Here I report calculated maximum zone-centre phonon frequency without LO shift, elastic constant C33 and elastic constant C13 for 12 crystals that contain magnesium. All values come from rigid-ion Morse calculations carried out in LAMMPS.

| crystal | max. phonon at Γ, no LO shift (cm⁻¹) | C33 (GPa) | C13 (GPa) |
|---|---|---|---|
| Mg4SiGeSn2O12 (R3) | 857 | 345 | 131.84 |
| MgTiO3 (R3c) | 822 | 333 | 119.26 |
| MgTi2NiO6 (R3) | 799 | 278 | 84.86 |
| Mg3ZnSn2O8 (R-3m) | 833 | 276 | 87.99 |
| Mg2ZrGeO6 (R3) | 816 | 232 | 85.33 |
| MgSc2O4 (R3m) | 867 | 226 | 86.15 |
| Mg2Zn3O5 (R3m) | 710 | 224 | 95.48 |
| MgZn3GeO6 (R3m) | 831 | 219 | 129.15 |
| MgCoO2 (R3m) | 661 | 199 | 79.90 |
| MgZnO2 (P3m1) | 637 | 147 | 110.31 |
| MgCo7O8 (P3m1) | 656 | 132 | 95.49 |
| Mg5CoO6 (P3m1) | 684 | 115 | 101.75 |

I find the highest maximum zone-centre phonon frequency without LO shift for MgSc2O4 and the lowest for MgZnO2, at 867 cm⁻¹ and 637 cm⁻¹ respectively. I observe a tendency for the elastic constant C33 to increase along with the maximum zone-centre phonon frequency without LO shift, with some exceptions.

An exception: MgSc2O4 has a higher maximum zone-centre phonon frequency without LO shift than MgTiO3 (867 cm⁻¹ against 822 cm⁻¹), yet its elastic constant C33 of 226 GPa is lower than the 333 GPa of MgTiO3. For MgTiO3 and MgZn3GeO6, the elastic constants C33 (333 GPa and 219 GPa) differ clearly, although the maximum zone-centre phonon frequencies without LO shift (822 cm⁻¹ and 831 cm⁻¹) are nearly the same.